**Calculated defect formation energy and density of states near the Fermi level of nitrogen vacancies**

For 14 nitrogen vacancies, we collect here the defect formation energy and density of states near the Fermi level as obtained from PBEsol calculations carried out in VASP 6.6.1.

```
crystal	crystal structure	defect	defect formation energy (eV)	DOS within 0.4 eV of the Fermi level (states/eV per atom)
Ti8CN3	P-4m2	N vacancy (site 2 of 2), cell of 23 atoms	5.058	0.701
Ti2N	P4_2/mnm	N vacancy, cell of 23 atoms	0.310	0.618
Nb6CN2	P-3m1	N vacancy, cell of 35 atoms	3.696	0.542
Hf4N3	R3m	N vacancy (site 1 of 3), cell of 27 atoms	0.060	0.447
Nb2CN	P-3m1	N vacancy (site 2 of 2), cell of 47 atoms	3.172	0.435
TaMoN2	P-3m1	N vacancy, cell of 35 atoms	2.900	0.391
Nb3MoN4	P-6m2	N vacancy (next to 3 Mo and 3 Nb), cell of 31 atoms	1.347	0.366
TiTaNb2N4	P3m1	N vacancy (next to 3 Ta and 3 Ti), +1.5% biaxial strain in the (0001) plane, cell of 31 atoms	3.170	0.363
ZrN	rock salt	N vacancy, cell of 53 atoms	3.824	0.340
ZrTa2Nb3N6	Cm	N vacancy (next to 3 Nb and 3 Ta), cell of 35 atoms	2.951	0.319
TaW2CN2	P3m1	N vacancy (next to 3 Ta and 3 W), cell of 23 atoms	2.944	0.305
TaN	WC type	N vacancy, −2.4% biaxial strain in the (0001) plane, cell of 35 atoms	5.050	0.157
YSc5N6	P-3m1	N vacancy (site 2 of 3), cell of 35 atoms	3.236	0.140
InN	I4/mmm	N vacancy, −2.4% biaxial strain in the (001) plane, cell of 31 atoms	1.800	0.132
```

The highest defect formation energy in the table belongs to the N vacancy in Ti8CN3 (5.058 eV), and the lowest to the N vacancy in Hf4N3 (0.060 eV). There is no evident connection here between the density of states near the Fermi level and the defect formation energy. The defects considered here are neutral, and their energies refer to atoms exchanged with the pure elements.